### A table of density and elastic constant C12 for crystals that contain carbon

We calculated the density and elastic constant C12 of 18 crystals that contain carbon with MACE-MPA-0 in MACE and list the results below.

| crystal | structure | density (g/cm³) | C12 (GPa) |
|---|---|---|---|
| SiPbC2 | P3m1 | 7.4 | 90.36 |
| HfVCN | P4/mmm | 9.8 | 166.70 |
| HfTiCN | P-6m2 | 9.4 | 141.43 |
| LaC6 | P6_3/mmc | 4.6 | 41.90 |
| ZrTaAlC | P-6m2 | 8.2 | 96.57 |
| Nb3CN2 | R32 | 7.9 | 243.20 |
| CaPCN | R3m | 2.1 | 25.80 |
| V5CN4 | R-3m | 6.2 | 237.24 |
| TiSi3C4 | P3m1 | 3.3 | 134.20 |
| Mg2Fe3Co3C2 | P-4m2 | 6.3 | 97.94 |
| HfTaWC | P-6m2 | 15.3 | 267.99 |
| Si8SnC | R3m | 3.0 | 54.36 |
| Si5Ge2C3 | R3m | 3.6 | 55.00 |
| GaCuC2O6 | R-3 | 4.2 | 82.09 |
| Ta2C | P-31m | 14.9 | 217.08 |
| TaCrC2 | P4/mmm | 10.7 | 227.21 |
| TaW2CN2 | P3m1 | 15.6 | 231.14 |
| TaVBe2C2 | P-6m2 | 8.9 | 223.53 |

Ordered by density, the crystals fall roughly into the same order of elastic constant C12. The trend does not hold for HfTiCN relative to V5CN4. The density is higher for HfTiCN (9.4 g/cm³) than for V5CN4 (6.2 g/cm³), while the elastic constant C12 is lower for HfTiCN (141.43 GPa) than for V5CN4 (237.24 GPa). V5CN4 and Mg2Fe3Co3C2 have nearly the same density, 6.2 g/cm³ and 6.3 g/cm³, but clearly different values of elastic constant C12, 237.24 GPa and 97.94 GPa. Averaged over the 6 crystals that contain tantalum, the elastic constant C12 is 210.59 GPa, against 114.19 GPa for the rest.